**Tabulated maximum zone-centre phonon frequency without LO shift and shear modulus for crystals of space group Cm that contain sulfur**

Collected below are the maximum zone-centre phonon frequency without LO shift and shear modulus of 19 crystals of space group Cm that contain sulfur, obtained from PET-MAD-S 1.6+D3(BJ) calculations carried out with UPET. These results do not settle whether every crystal in the list can be made, and some of them have been described only on paper.

```
crystal,"max. phonon at Γ, no LO shift (cm⁻¹)",shear modulus (GPa)
Sb6Te4Se4S,193.6,18.43
Bi4Te3S3,229.1,18.22
In4Se3S,284.3,16.10
In3Se2S,299.3,16.01
In3SbSe4S2,304.1,11.37
Zn4TeSeS2,313.9,30.69
Ga2In4Se5S,315.4,17.37
Ge2Sn2Se7S,319.4,17.83
GeSn2Se4S2,322.1,18.84
Ga6TeSe3S2,324.6,19.28
GaInSeS,336.6,17.35
TiSn3Se2S6,343.5,27.90
Ga3Se2S,346.6,20.01
PtSn3Se2S6,350.0,24.48
TiPt2Se4S2,350.0,22.23
W4TeS7,411.3,34.50
W2SnSe2S4,411.9,30.52
Mo4TeSe4S3,419.6,29.38
W2MoSeS5,423.8,39.06
```

The maximum zone-centre phonon frequency without LO shift ranges from 193.6 cm⁻¹ for Sb6Te4Se4S to 423.8 cm⁻¹ for W2MoSeS5. The table shows a general tendency for the maximum zone-centre phonon frequency without LO shift to rise with the shear modulus, even if individual crystals depart from it. The tendency is not without exceptions. Thus Zn4TeSeS2 has a higher shear modulus than Ga3Se2S (30.69 GPa against 20.01 GPa), yet its maximum zone-centre phonon frequency without LO shift is lower: 313.9 cm⁻¹ compared with 346.6 cm⁻¹.